# Table of maximum atomic spin moment, density of states near the Fermi level, degree of spin polarisation near the Fermi level and formation energy for crystals that contain tellurium

Each of the 7 crystals that contain tellurium in the table was calculated with PBE+D3(BJ) in VASP, and the columns give the resulting maximum atomic spin moment, density of states near the Fermi level, degree of spin polarisation near the Fermi level and formation energy.

```
crystal            max. spin moment of an atom (μB)  DOS within 0.2 eV of the Fermi level (states/eV per atom)  degree of spin polarisation (%)  formation energy (eV/atom)
Ce2TeO2 (I4/mmm)                                0.9                                                       2.20                              100                      -2.864
LaCeTeI2 (R3m)                                  1.0                                                       1.46                               67                      -1.579
Ce2TeI2 (R-3m)                                  1.0                                                       2.59                               81                      -1.457
VPtTe4 (P2/m)                                   1.6                                                       0.58                               45                      -0.270
VSn2Te3Se3 (P3m1)                               1.5                                                       0.64                               41                      -0.251
Fe4Te3S (I4mm)                                  1.8                                                       0.70                               14                      -0.152
FeRuTeC (Pmn2_1)                                1.3                                                       0.86                               31                       0.251
```

The degree of spin polarisation near the Fermi level ranges from 14 % for Fe4Te3S to 100 % for Ce2TeO2. The formation energy generally runs against the degree of spin polarisation near the Fermi level: a higher degree of spin polarisation near the Fermi level mostly comes with a lower formation energy. Against this tendency, Ce2TeI2 combines a higher degree of spin polarisation near the Fermi level than LaCeTeI2 (81 % against 67 %) with a formation energy that is higher (-1.457 eV/atom against -1.579 eV/atom).